Computed minimum optical phonon frequency, refractive index and birefringence for a set of crystals of space group R-3m

The table lists the minimum optical phonon frequency, refractive index and birefringence of 13 crystals of space group R-3m. We calculate all values with PBEsol in VASP 6.6.1.

```
crystal	min. optical phonon at Γ (cm⁻¹)	long-wavelength refractive index	birefringence, extraordinary less ordinary index
Si5GeN8	219.6	2.36	0.03
ZnCN2	178.6	2.23	0.86
NaN3	126.6	1.53	0.43
SrCaF4	115.2	1.52	0.00
LiN3	114.1	1.68	0.57
HfSnO4	111.7	2.33	-0.05
RbScO2	92.6	2.03	-0.14
NaAgCl2	86.3	1.89	-0.08
Cs2CdS2O6	77.5	1.79	-0.11
BaHgO2	76.0	1.93	0.29
K2ZnC2O6	63.4	1.69	-0.22
BiOF	63.2	2.18	-0.17
Rb2CdSe2O6	51.0	1.81	-0.19
```

A higher birefringence mostly goes with a higher minimum optical phonon frequency in this set. One exception is LiN3: its birefringence is higher than that of Si5GeN8 (0.57 against 0.03), yet its minimum optical phonon frequency is lower (114.1 cm⁻¹ against 219.6 cm⁻¹). BaHgO2 and HfSnO4 form another exception. BaHgO2 has the higher birefringence (0.29 versus -0.05), yet its minimum optical phonon frequency is lower (76.0 cm⁻¹ versus 111.7 cm⁻¹). Si5GeN8 has the highest minimum optical phonon frequency in the table (219.6 cm⁻¹), and Rb2CdSe2O6 has the lowest minimum optical phonon frequency (51.0 cm⁻¹). The 4 crystals that contain nitrogen have a mean minimum optical phonon frequency of 159.7 cm⁻¹, and the remaining ones a mean minimum optical phonon frequency of 81.9 cm⁻¹.